This brief collects calculated values of distance to the site's neighbours and change in volume per atom for 10 point defects in crystals that contain silicon. All calculations were done with GFN1-xTB in tblite.

```
crystal,crystal structure,defect,mean distance to neighbours (Å),change in volume (%)
SiGe,P-3m1,16.7% Pb,2.713,5.51
Si2GeSn,P-4m2,"25% Pb, +2.4% biaxial strain in the (001) plane",2.657,1.80
SiGe2,F222,"Sb-doped, −1% biaxial strain in the (110) plane, cell of 30 atoms",2.643,0.94
SiGe3,Cm,5.56% Ga,2.544,0.64
Si4Sn,C2/m,16.7% Bi,2.701,0.64
Si5Ge3,P3m1,"Ga-doped, cell of 32 atoms",2.516,0.62
Si7Ge3Sn2,P3m1,"Sb-doped, cell of 36 atoms",2.620,-0.44
Si3Sn,P-4m2,"In-doped, cell of 32 atoms",2.670,-0.50
SiGe6C,P3m1,"P-doped, cell of 32 atoms",2.402,-0.97
Si4Ge7Sn,Cm,25% P,2.474,-1.22
```

At 2.713 Å, the distance to the site's neighbours of SiGe with 16.7% Pb is the largest in the set. At the other end is P-doped SiGe6C, with 2.402 Å. On the whole, the distance to the site's neighbours and the change in volume per atom rise together: a larger distance to the site's neighbours mostly goes with a larger change in volume per atom. The trend does not hold for In-doped Si3Sn and SiGe3 with 5.56% Ga. Although In-doped Si3Sn has a larger distance to the site's neighbours (2.670 Å versus 2.544 Å), its change in volume per atom is smaller, at -0.50 % compared with 0.64 %. The distance to the site's neighbours of SiGe with 16.7% Pb, 2.713 Å, is close to the 2.701 Å of Si4Sn with 16.7% Bi. Their values of the change in volume per atom are well apart, 5.51 % and 0.64 %.